Listed here are 9 crystals of space group P6_3/mmc with their maximum zone-centre phonon frequency without LO shift, mean nearest-neighbour distance and density. The values come from calculations with GFN1-xTB, run in tblite.

| crystal | max. phonon at Γ, no LO shift (cm⁻¹) | mean nearest-neighbour distance (Å) | density (g/cm³) |
|---|---|---|---|
| Rh | 191.43 | 2.715 | 11.9 |
| Ru | 180.50 | 2.703 | 11.9 |
| Pd | 187.84 | 2.800 | 11.1 |
| WSe2 | 310.74 | 2.520 | 10.0 |
| WS2 | 449.72 | 2.417 | 8.0 |
| Ti4MoN3 | 432.02 | 2.189 | 5.9 |
| Sn | 220.57 | 2.813 | 5.7 |
| BN | 1254.70 | 1.446 | 2.2 |
| SiC | 889.31 | 1.834 | 2.2 |

Of the crystals listed, BN has the highest maximum zone-centre phonon frequency without LO shift, 1254.70 cm⁻¹, and Ru the lowest, 180.50 cm⁻¹. The density and the maximum zone-centre phonon frequency without LO shift mostly move in opposite directions in this table. Against the trend, WS2 combines a higher density than Sn (8.0 g/cm³ versus 5.7 g/cm³) with a higher maximum zone-centre phonon frequency without LO shift (449.72 cm⁻¹ versus 220.57 cm⁻¹).